Crystals that contain cadmium and their calculated bulk modulus and elastic constant C13

This brief covers 12 crystals that contain cadmium. Their bulk modulus and elastic constant C13, as listed in the table, were calculated with PBEsol in VASP 6.6.1.

```
crystal	bulk modulus (GPa)	C13 (GPa)
Mg6CdO7 (I4/mmm)	155.29	96
CdTiO3 (R3c)	150.08	89
CdSnO2 (I4mm)	85.08	54
CdNiSn2 (P-3m1)	80.68	53
BeCd2Se3 (I-4m2)	59.28	51
Zn3CdTeS3 (P3m1)	63.55	40
ZnCdSe2 (P3m1)	56.56	39
BeCd3TeSe3 (P3m1)	53.12	37
Al2CdS4 (I-4)	40.89	34
Mg2BeCd2Te5 (R3m)	41.25	29
MgZnCdTe3 (P6_3mc)	41.42	27
Cs2Cd2Br3F3 (R-3m)	40.67	26
```

The highest bulk modulus in the table belongs to Mg6CdO7 (155.29 GPa). The lowest belongs to Cs2Cd2Br3F3 (40.67 GPa). The table shows a tendency for bulk modulus and elastic constant C13 to increase together: where the bulk modulus is higher, the elastic constant C13 is mostly higher. The tendency does not hold for MgZnCdTe3 and Al2CdS4. Although MgZnCdTe3 has a higher bulk modulus (41.42 GPa, against 40.89 GPa for Al2CdS4), its elastic constant C13 of 27 GPa is lower than the 34 GPa of Al2CdS4. Separating the table into the 3 crystals that contain oxygen and the rest gives mean values of bulk modulus of 130.15 GPa and 53.05 GPa, respectively.